We calculated the gap between filled and empty levels and maximum atomic spin moment of 9 nitrogen interstitials with LDA, using CP2K, and list them in the table. All structures had been relaxed with PBEsol before the properties were calculated with a different method.

<table>
<tr><th>crystal</th><th>crystal structure</th><th>defect</th><th>gap between filled and empty levels (eV)</th><th>max. spin moment of an atom (μB)</th></tr>
<tr><td>MnTe</td><td>Cmc2_1</td><td>N interstitial, cell of 33 atoms</td><td>0.52</td><td>4.524</td></tr>
<tr><td>MnS</td><td>R-3m</td><td>N interstitial, cell of 29 atoms</td><td>0.00</td><td>4.338</td></tr>
<tr><td>GaAl3N4</td><td>Pm</td><td>N interstitial, cell of 33 atoms</td><td>0.23</td><td>0.624</td></tr>
<tr><td>Si3N4</td><td>P6_3/m</td><td>N interstitial, cell of 29 atoms</td><td>0.47</td><td>0.458</td></tr>
<tr><td>Ge3N4</td><td>I-43d</td><td>N interstitial, cell of 29 atoms</td><td>0.00</td><td>0.452</td></tr>
<tr><td>Sc3GaInN5</td><td>Cm</td><td>N interstitial, cell of 31 atoms</td><td>0.17</td><td>0.384</td></tr>
<tr><td>Ga2InN3</td><td>I-4m2</td><td>N interstitial, +2% biaxial strain in the (001) plane, cell of 31 atoms</td><td>0.00</td><td>0.370</td></tr>
<tr><td>ScInN2</td><td>P3m1</td><td>N interstitial, cell of 37 atoms</td><td>0.26</td><td>0.364</td></tr>
<tr><td>ScGaInN3</td><td>Imm2</td><td>N interstitial, −2.4% biaxial strain in the (001) plane, cell of 31 atoms</td><td>0.23</td><td>0.351</td></tr>
</table>

Sorting the crystals by gap between filled and empty levels leaves their maximum atomic spin moment without any recognisable pattern.